The mean nearest-neighbour distance, density and maximum zone-centre phonon frequency without LO shift of crystals that contain indium, calculated

Listed below are 9 crystals that contain indium with their mean nearest-neighbour distance, density and maximum zone-centre phonon frequency without LO shift. All values were calculated with PBE, using Quantum ESPRESSO.

| crystal | structure | mean nearest-neighbour distance (Å) | density (g/cm³) | max. phonon at Γ, no LO shift (cm⁻¹) |
|---|---|---|---|---|
| InBi | P4/nmm | 3.179 | 8.661 | 116.1 |
| Mg3In | Cu3Au type | 3.183 | 3.419 | 223.7 |
| In3As2P | I-4m2 | 2.636 | 5.098 | 283.9 |
| AlGaIn2S6 | P-6m2 | 2.461 | 4.016 | 419.2 |
| TiInF4 | P-43m | 1.998 | 2.804 | 525.4 |
| In2CdO4 | spinel | 2.212 | 6.698 | 563.0 |
| Al2GaInN4 | P-42m | 1.960 | 5.037 | 653.6 |
| InAlN2 | R3m | 1.967 | 5.314 | 698.7 |
| InBN2 | P-4m2 | 1.792 | 6.259 | 862.7 |

The maximum zone-centre phonon frequency without LO shift and the density appear unrelated across this table.